## Minimum direct gap, mean nearest-neighbour distance and electron affinity of films that contain strontium, a worked exercise

The minimum direct gap, mean nearest-neighbour distance and electron affinity of 12 films that contain strontium appear in the table that follows. They come from calculations with PBE, carried out in CP2K.

| crystal | crystal structure | film | minimum direct gap (eV) | mean nearest-neighbour distance (Å) | electron affinity (eV) |
|---|---|---|---|---|---|
| SrCa2Cl2F4(110) | – | 10 Å, Cl at the surface | 5.48 | 2.487 | 3.2 |
| SrCl2(010) | – | 13 Å, Cl at the surface | 5.07 | 2.867 | 2.7 |
| Sr2Cl3F(010) | – | 13 Å, F at the surface | 5.01 | 2.727 | 1.5 |
| Sr2BrCl3(010) | – | 13 Å, Br at the surface | 4.54 | 2.909 | 2.8 |
| SrBrF(100) | P4/nmm | 6.3 Å | 3.85 | 2.707 | 1.9 |
| Sr2ICl3(010) | – | 13 Å, I at the surface | 3.74 | 2.949 | 3.0 |
| SrTiO3(100) | I4/mcm | 5.5 Å | 3.03 | 1.979 | 2.5 |
| SrSiN2(010) | P2_1/c | 10.9 Å | 2.12 | 1.924 | 1.4 |
| BaSrSn2S4(010) | – | 12 Å, Sr at the surface | 1.80 | 2.721 | 2.4 |
| SrTe(110) | rock salt | 18.7 Å | 1.52 | 3.287 | 2.1 |
| SrAgSeF(100) | P4/nmm | 4.2 Å | 1.11 | 2.548 | 3.5 |
| SrAl2Si2(11-20) | – | 8 Å, Sr at the surface | 0.76 | 2.604 | 3.2 |

Setting the minimum direct gap against the mean nearest-neighbour distance, we find no consistent pattern in these crystals. The largest mean nearest-neighbour distance in the table belongs to SrTe(110), at 3.287 Å, and the smallest to SrSiN2(010), at 1.924 Å.